## Crystals that contain phosphorus and their calculated density of states near the Fermi level and formation energy

The table below lists the density of states near the Fermi level and formation energy of 16 crystals that contain phosphorus, all calculated with PBE in VASP 6.6.1.

| crystal | structure | DOS within 0.2 eV of the Fermi level (states/eV per atom) | formation energy (eV/atom) |
|---|---|---|---|
| Sc2PCl3 | P4/mmm | 0.33 | −1.596 |
| Y2PN | P4/mmm | 0.07 | −1.370 |
| HfTiSbP | P6_3mc | 0.28 | −0.955 |
| TiFeP | half-Heusler | 1.28 | −0.704 |
| Hf2ZnGeP4 | I-4 | 0.35 | −0.321 |
| Ga4PN3 | P3m1 | 0.06 | −0.264 |
| CoNiSi2P2 | R3m | 0.44 | −0.260 |
| ZnNiPCl | I-4m2 | 0.57 | −0.183 |
| AlGa3Sb3P | P3m1 | 0.06 | −0.157 |
| Ga4SbP2N | P-4m2 | 0.12 | −0.130 |
| Mn2Pb2AsP | P4mm | 0.66 | −0.098 |
| In3BiAs3P | Amm2 | 0.22 | −0.061 |
| Ni2PI | P-6m2 | 0.82 | −0.041 |
| Cd3BiAs2P | P-6m2 | 0.22 | 0.067 |
| In2BSb2P | P3m1 | 0.14 | 0.219 |
| In2B2SbAs2P | Pmm2 | 0.11 | 0.254 |

- The formation energy ranges from −1.596 eV/atom for Sc2PCl3 to 0.254 eV/atom for In2B2SbAs2P.
- For these crystals, the formation energy and the density of states near the Fermi level appear to be unrelated.
- The 3 crystals that contain indium have a mean formation energy of 0.137 eV/atom, compared with −0.462 eV/atom for the rest.